### Crystals of space group Pm that contain carbon: lattice parameter b, lattice parameter a and formation energy

None of the numbers in this table were measured. They are the lattice parameter b, lattice parameter a and formation energy of 9 crystals of space group Pm that contain carbon, computed with AM05 in SIESTA 5.4.2. Only the mean atomic mass does not come from the calculations, since it is determined by the formula.

```
crystal,b (Å),mean atomic mass (u),a (Å),formation energy (eV/atom)
Ta2W3C2N3,2.834,98,5.03,-0.78
Nb2W3C2N3,2.830,80,5.04,-0.78
HfTa2NbV2C4,3.091,78,5.36,-0.62
SiGe10Sn4C,4.068,78,7.08,0.25
TiNb5W2C4,3.054,77,4.85,-0.50
Ge5Sn2C,4.070,77,6.95,0.54
V2W3C2N3,2.755,72,4.89,-0.78
Ta2NbV2CrC4,3.015,66,5.21,-0.49
TiTa2NbV2C4,3.054,65,5.29,-0.64
```

On average, the formation energy is -0.78 eV/atom for the 3 crystals that contain nitrogen and -0.24 eV/atom for the remaining ones. As a rule of thumb, the lattice parameter b follows the formation energy here. A crystal whose formation energy is higher mostly has a lattice parameter b that is larger. One exception is Ta2NbV2CrC4. Its formation energy of -0.49 eV/atom is higher than the -0.62 eV/atom of HfTa2NbV2C4, but its lattice parameter b, at 3.015 Å, is smaller than that of HfTa2NbV2C4, at 3.091 Å.